Computed substitution energy and density of states near the Fermi level for a set of point defects in crystals that contain molybdenum

Calculated values of the substitution energy and density of states near the Fermi level are presented for 19 point defects in crystals that contain molybdenum. The calculations were carried out with SIESTA at the PBE level.

```
crystal    crystal structure                                                                defect  substitution energy (eV)  DOS within 0.4 eV of the Fermi level (states/eV per atom)
Zr2Rh3Mo                R-3m  Hf-doped, −1.5% biaxial strain in the (0001) plane, cell of 24 atoms                       0.0                                                       0.91
Al2CoMo               P4/mmm                                            Rh-doped, cell of 32 atoms                      -1.3                                                       0.65
Ti4Mo4C5                  Cm                                            Hf-doped, cell of 26 atoms                       0.1                                                       0.52
Mo3Si                  Pm-3n                                            Al-doped, cell of 32 atoms                       0.2                                                       0.50
ZrMoN2                 P-6m2                                            Cl-doped, cell of 36 atoms                       3.5                                                       0.48
AlMo3                  Pm-3n                                            Ge-doped, cell of 32 atoms                       0.3                                                       0.47
WMo3N4                 P-3m1                                             O-doped, cell of 32 atoms                      -0.2                                                       0.46
Ta2AlMoN2               P4mm                                             S-doped, cell of 24 atoms                       2.4                                                       0.45
MoN                 P6_3/mmc                                            Mn-doped, cell of 32 atoms                       0.2                                                       0.44
AlWMo2N4                  Cm                                             C-doped, cell of 24 atoms                       1.5                                                       0.42
TiNb2MoN4              P-3m1                                             W-doped, cell of 32 atoms                       2.1                                                       0.40
Ti2MoSi6                C222                                            Nb-doped, cell of 36 atoms                      -0.2                                                       0.32
Ta2WMoN4               P-6m2                                            Hf-doped, cell of 32 atoms                      -2.8                                                       0.31
MoB2                P6_3/mmc                                             S-doped, cell of 48 atoms                       6.2                                                       0.31
Zr4MoC5                 R-3m                                             W-doped, cell of 30 atoms                       2.1                                                       0.28
TaMoN2              P6_3/mmc                                             O-doped, cell of 32 atoms                      -0.9                                                       0.27
Re2MoO9                 Cmmm                                             N-doped, cell of 24 atoms                       3.3                                                       0.24
Al5Mo                   R-3c                                            Nb-doped, cell of 48 atoms                      -0.2                                                       0.24
W2MoSi6                 C2/m                                            Al-doped, cell of 27 atoms                       0.1                                                       0.17
```

Across the table, the substitution energy spans from -2.8 eV in Hf-doped Ta2WMoN4 up to 6.2 eV in S-doped MoB2. Within this set, the density of states near the Fermi level shows no evident dependence on the substitution energy.